## Calculated minimum direct gap and density of crystals of four elements

Calculated values (BLYP, SIESTA) of the minimum direct gap and density are tabulated for 12 crystals of four elements. The column of mean atomic mass was obtained from the formula alone.

```
crystal,structure,minimum direct gap (eV),density (g/cm³),mean atomic mass (u)
Ba2ZrTiO6,P4/mmm,2.220,5.81,50.97
BaCaZr2O6,P4/mmm,3.488,4.99,45.59
SnHClO,Pmm2,1.553,3.68,42.79
KLiNb2O6,R3,2.576,4.06,32.78
BaHfSi3O9,P-6c2,4.897,4.33,38.86
MgZrInIr,F-43m,1.083,9.20,105.64
Ba2ScNbO6,Fm-3m,2.559,5.72,50.85
ZnPbSeS,R3m,1.365,5.64,95.90
MgZrAlIr,F-43m,1.272,7.96,83.68
CsRbSiF6,F-43m,6.960,3.42,40.05
Zr2HfPb3O9,Cmmm,2.459,8.25,75.10
Ba2YNbO6,Fm-3m,2.847,5.74,55.25
```

The density ranges from 3.42 g/cm³ for CsRbSiF6 to 9.20 g/cm³ for MgZrInIr. Where the density is higher, the mean atomic mass is mostly higher too. Ba2ZrTiO6 and ZnPbSeS run against this. Ba2ZrTiO6 has the higher density (5.81 g/cm³ against 5.64 g/cm³), but its mean atomic mass, 50.97 u, is lower than the 95.90 u of ZnPbSeS. The mean atomic mass in u, divided by the volume per atom in Å³ and multiplied by 1.6605, gives the density in g/cm³. Ba2ScNbO6 and ZnPbSeS have nearly the same density (5.72 g/cm³ and 5.64 g/cm³) but clearly different mean atomic masses (50.85 u and 95.90 u).